Crystals of two elements: calculated Debye temperature, minimum optical phonon frequency, density of states near the Fermi level and elastic constant C44

This table collects PBEsol results for the Debye temperature, minimum optical phonon frequency, density of states near the Fermi level and elastic constant C44 of 10 crystals of two elements. I performed the calculations with Quantum ESPRESSO.

```
crystal,structure,elastic Debye temperature (K),min. optical phonon at Γ (cm⁻¹),DOS within 0.2 eV of the Fermi level (states/eV per atom),C44 (GPa)
ScB2,P6/mmm,1120.65,428,0.307,195.20
Al2Ir,antifluorite,299.39,246,0.419,45.52
AlRh7,Fm-3m,506.55,123,0.961,197.40
LiMg,WC type,330.22,148,0.486,9.64
Al2Ir,P-62m,398.40,96,0.242,68.48
VRh3,Cu3Au type,556.40,134,0.586,220.61
TiAl2,fluorite,210.07,239,0.635,7.35
CuAu7,Fm-3m,165.95,41,0.313,41.99
HfS,WC type,404.63,310,0.066,157.18
RhRu,P-3m1,488.90,116,0.994,111.87
```

Crystals with a higher elastic constant C44 tend to have a higher Debye temperature as well. An exception is found for Al2Ir (antifluorite) and LiMg: the elastic constant C44 of Al2Ir (antifluorite) is higher (45.52 GPa against 9.64 GPa), yet its Debye temperature is lower (299.39 K against 330.22 K).

Of all entries, VRh3 has the highest elastic constant C44 (220.61 GPa) and TiAl2 the lowest (7.35 GPa). I find a similar elastic constant C44 for ScB2 and AlRh7, 195.20 GPa against 197.40 GPa, while the Debye temperature separates them clearly, 1120.65 K against 506.55 K.